Calculated values of Poisson's ratio and Fermi velocity across crystals of the Cu3Au type

Using PBE as implemented in SIESTA 5.4.2, we computed the Poisson's ratio and Fermi velocity of 10 crystals of the Cu3Au type. The table below summarizes these values.

| crystal | Poisson's ratio | mean Fermi velocity (×10⁵ m/s) |
|---|---|---|
| Al3Cu | 0.322 | 12.94 |
| Cd3Cu | 0.399 | 12.17 |
| LiCd3 | 0.337 | 11.94 |
| Mg3Al | 0.272 | 10.27 |
| Cd3Ni | 0.366 | 8.64 |
| Zn3W | 0.264 | 5.84 |
| HfIr3 | 0.273 | 4.85 |
| AlPt3 | 0.328 | 3.77 |
| InPt3 | 0.354 | 3.72 |
| GaPt3 | 0.336 | 3.39 |

Among these crystals, Cd3Cu has the highest Poisson's ratio at 0.399, while Zn3W has the lowest at 0.264. No clear connection between the Fermi velocity and the Poisson's ratio emerges from these values. For the 3 crystals that contain cadmium, the mean Poisson's ratio comes to 0.367, against 0.307 for all others. The Poisson's ratio grows steadily along AlPt3 0.328, GaPt3 0.336, InPt3 0.354, in which only one element changes, each time to the next member down its group.